## Computed density of states near the Fermi level and c-axis product of resistivity and mean free path of crystals that contain niobium

Calculated density of states near the Fermi level and c-axis product of resistivity and mean free path of 20 crystals that contain niobium are collected in the table. All values were obtained with PBEsol in the unnamed code.

| crystal | structure | DOS within 0.2 eV of the Fermi level (states/eV per atom) | c-axis product of resistivity and mean free path (×10⁻¹⁶ Ω m²) |
|---|---|---|---|
| TiNbGe | P3m1 | 0.77 | 71.83 |
| NbRhIr2 | P4/mmm | 0.42 | 11.96 |
| TaNbC2 | P4/mmm | 0.34 | 7.10 |
| NbVB | P3m1 | 0.75 | 13.77 |
| NbRh | NiAs type | 0.78 | 7.82 |
| Nb2CN | P4/mmm | 0.41 | 5.61 |
| NbAl2Ru | I-4m2 | 0.54 | 7.18 |
| TiTaNb2C2 | P3m1 | 0.72 | 14.70 |
| TiNbCN | P4/mmm | 0.38 | 6.74 |
| TiNbSi | P3m1 | 0.74 | 11.06 |
| HfNb2N3 | I4/mmm | 0.41 | 17.85 |
| Zr2NbN3 | P-3m1 | 0.36 | 8.07 |
| NbAs | WC type | 0.20 | 36.70 |
| ZrNbC2 | P-3m1 | 0.35 | 11.41 |
| NbRh | P4/mmm | 0.81 | 5.55 |
| NbCu | I4_1/amd | 1.10 | 5.12 |
| NbAlNiRu | P4mm | 0.86 | 10.62 |
| TaNbVC2 | R3m | 0.39 | 10.88 |
| Nb2CN | P3m1 | 0.70 | 5.55 |
| Nb3In | P4/mmm | 0.63 | 19.29 |

The c-axis product of resistivity and mean free path and the density of states near the Fermi level show no clear relation in this set. For the 4 crystals that contain titanium, the mean c-axis product of resistivity and mean free path is 26.08 ×10⁻¹⁶ Ω m². The remaining crystals average 11.53 ×10⁻¹⁶ Ω m². Although their c-axis product of resistivity and mean free path is almost equal, at 5.61 ×10⁻¹⁶ Ω m² for Nb2CN (P4/mmm) and 5.55 ×10⁻¹⁶ Ω m² for NbRh (P4/mmm), the two differ clearly in density of states near the Fermi level: 0.41 states/eV per atom against 0.81 states/eV per atom. TiNbGe has the largest c-axis product of resistivity and mean free path in the table, and NbCu has the smallest c-axis product of resistivity and mean free path.